The table summarizes the minimum direct gaps computed for 6 crystals that contain hydrogen, using the rSCAN method as implemented in Quantum ESPRESSO. All calculations were carried out on structures previously relaxed with r2SCAN+D3(BJ). Unlike the other quantities, the mean atomic mass is fixed by the chemical formula and requires no calculation. The synthesisability of these crystals is not addressed by calculations of this type, and a number of them are purely hypothetical.

| crystal | structure | minimum direct gap (eV) | mean atomic mass (u) |
|---|---|---|---|
| H2S | P4_2nm | 5.01 | 11.36 |
| K2CdH2Br2 | P4/mmm | 3.22 | 50.35 |
| H2O | P4_2nm | 6.32 | 6.00 |
| K2CaH2Br2 | P4/mmm | 4.00 | 40.01 |
| K2ZnH2Br2 | P4/mmm | 3.25 | 43.63 |
| K2SrH2Br2 | P4/mmm | 3.36 | 46.81 |

With 6.32 eV, the minimum direct gap of H2O is the largest in the set. The smallest minimum direct gap, 3.22 eV, is calculated for K2CdH2Br2. In most cases, the minimum direct gap is smaller where the mean atomic mass is higher. An exception is provided by K2SrH2Br2 and K2ZnH2Br2: K2SrH2Br2 has the higher mean atomic mass (46.81 u against 43.63 u), yet its minimum direct gap is larger (3.36 eV against 3.25 eV).